Table of band gaps for crystals of space group Fm-3m

12 crystals of space group Fm-3m. Columns: band gaps. Values calculated with HSE06, run in the unnamed plane-wave code. Crystal structures were relaxed with r2SCAN before these calculations. The mean atomic mass column comes from the formula, not from the calculations.

```
crystal,mean atomic mass (u),band gap (eV)
LiTl2SbI6,129.9,2.3
Cs2LiSbI6,115.6,2.3
AlRu7,91.8,0.0
ZrHfPb2O6,78.0,3.5
Ba2FePbO6,63.4,0.0
Ba2TiPbO6,62.6,2.9
Ba2ZrTiO6,51.0,3.9
KLiTa2O6,50.4,3.7
Ba2SiGeO6,47.1,1.8
Ca2ZrHfO6,44.6,5.1
Sr2TiMoO6,41.5,0.0
Mg2Sc6O,37.1,0.0
```

Mean atomic mass and band gap show no consistent trend here. Pair Ba2FePbO6/Ba2TiPbO6. Mean atomic mass: 63.4 u/62.6 u, nearly equal. Band gap: 0.0 eV/2.9 eV, clearly apart.